Gap between filled and empty levels and maximum atomic spin moment computed for point defects in crystals that contain aluminium

VASP was used to calculate the gap between filled and empty levels and maximum atomic spin moment of 10 point defects in crystals that contain aluminium with HSEsol, and the results were entered in the table. Before these calculations, all structures had been relaxed using PBE.

| crystal | crystal structure | defect | gap between filled and empty levels (eV) | max. spin moment of an atom (μB) |
|---|---|---|---|---|
| AlCo2O4 | Imma | Zn-doped, cell of 28 atoms | 2.97 | 2.7 |
| AlAs | wurtzite | Sn-doped, cell of 36 atoms | 0.16 | 0.3 |
| AlGa2As3 | I-4m2 | Ga vacancy, cell of 53 atoms | 0.41 | 0.3 |
| AlSb | wurtzite | Al vacancy, +1% biaxial strain in the (0001) plane, cell of 35 atoms | 0.05 | 0.3 |
| GaAlN2 | P3m1 | Cd-doped, cell of 32 atoms | 0.00 | 0.2 |
| AlGa5N6 | Cm | 10% Zn | 0.00 | 0.2 |
| AlN | wurtzite | Sn-doped, cell of 36 atoms | 0.52 | 0.2 |
| AlP | zinc blende | Al-on-P antisite, cell of 32 atoms | 0.00 | 0.2 |
| Al2TeSe | – | Pb-doped, sheet, cell of 36 atoms | 0.47 | 0.1 |
| BaSrAl8 | C2/m | Al vacancy (site 1 of 3), cell of 29 atoms | 0.23 | 0.1 |

The maximum atomic spin moment of a crystal here gave no useful indication of its gap between filled and empty levels.